# A table of crystals of space group C2/m with their density and density of states near the Fermi level

Below are the density and density of states near the Fermi level of 13 crystals of space group C2/m. We calculated them with r2SCAN, using the unnamed plane-wave code.

| crystal | density (g/cm³) | DOS within 0.2 eV of the Fermi level (states/eV per atom) |
|---|---|---|
| Zr2V2WMo | 8.979 | 1.095 |
| Ta2Br | 12.609 | 0.725 |
| Fe4Ni3 | 8.157 | 0.670 |
| TiAl | 3.859 | 0.622 |
| TaMo3N4 | 10.682 | 0.407 |
| HfTi3N4 | 7.787 | 0.405 |
| ZrTi2TaN4 | 8.440 | 0.401 |
| InAuSn | 9.961 | 0.360 |
| NbMoSi4 | 5.959 | 0.266 |
| In4PIO4 | 5.981 | 0.260 |
| ZrTaC2 | 10.265 | 0.259 |
| Hf2TiNbC4 | 9.783 | 0.210 |
| VP2 | 4.586 | 0.132 |

Ta2Br has the highest density in the table, at 12.609 g/cm³. TiAl has the lowest density, at 3.859 g/cm³. These crystals show no clear relation between density of states near the Fermi level and density.